For 10 films with (10-10) faces I calculated the work function, density of states near the Fermi level, surface energy and mean nearest-neighbour distance with PBEsol, using VASP, and collected the results in the table below.

```
crystal	crystal structure	film	work function (eV)	DOS within 0.2 eV of the Fermi level (states/eV per atom)	surface energy (J/m²)	mean nearest-neighbour distance (Å)
CuO(10-10)	wurtzite	10.6 Å	5.80	1.068	0.557	1.8786
TiWN2(10-10)	P-3m1	9.8 Å	3.84	0.360	1.577	2.0373
HfNi2Sb(10-10)	P6_3/mmc	7.2 Å	3.99	0.581	2.187	2.4212
AlCu(10-10)	R-3m	5.6 Å	4.44	0.386	1.243	2.4827
CoCuSn2(10-10)	P-3m1	6.9 Å	4.29	0.666	1.223	2.4937
NbReSi(10-10)	P-62m	5.9 Å	4.53	1.006	3.013	2.5112
Pd(10-10)	hcp	4.7 Å	5.36	1.753	1.612	2.6544
PtBi(10-10)	NiAs type	3.8 Å	4.72	0.874	0.697	2.7669
InBi(10-10)	NiAs type	10.8 Å	4.47	0.616	0.391	3.0824
Mg(10-10)	hcp	16.5 Å	3.68	0.490	0.707	3.1234
```

If you sort by density of states near the Fermi level, Pd(10-10) comes out on top with 1.753 states/eV per atom and TiWN2(10-10) at the bottom with 0.360 states/eV per atom. There is a general tendency for the work function to be larger when the density of states near the Fermi level is higher, but it is a tendency, not a strict rule. Compare HfNi2Sb(10-10) with AlCu(10-10). Although HfNi2Sb(10-10) has the higher density of states near the Fermi level, 0.581 states/eV per atom against 0.386 states/eV per atom, its work function of 3.99 eV is smaller than that of AlCu(10-10), 4.44 eV.